# Calculated volume per atom and density of crystals that contain iridium

The volume per atom and density given here for 10 crystals that contain iridium were calculated, with PBE as the method and the unnamed code as the code.

\begin{tabular}{lrr}
\hline
crystal & volume per atom (Å³) & density (g/cm³) \\
\hline
PtIr2 (fluorite) & 17.6 & 18.2 \\
HfIr2 (P4/nmm) & 17.4 & 17.9 \\
PtIr4 (F-43m) & 18.9 & 16.9 \\
GaIr2 (fluorite) & 16.3 & 15.4 \\
IrRu4 (P6\_3/mmc) & 13.9 & 14.2 \\
CsIr2 (cubic Laves) & 21.4 & 13.4 \\
MgIr2H2 (P-3m1) & 11.5 & 11.8 \\
Co2IrN3 (P6\_3/mmc) & 9.1 & 10.7 \\
RbIr3 (P6\_3/mmc) & 29.4 & 9.4 \\
IrSi4Ge2 (P-3m1) & 20.4 & 5.2 \\
\hline
\end{tabular}

PtIr2 has the highest density in the table, 18.2 g/cm³, and IrSi4Ge2 the lowest, 5.2 g/cm³. Sorting by the volume per atom does not put the density in any recognisable order here. In this workflow the density is computed as mean atomic mass over volume per atom. For masses in u and volumes in Å³, the factor 1.6605 converts the result to g/cm³.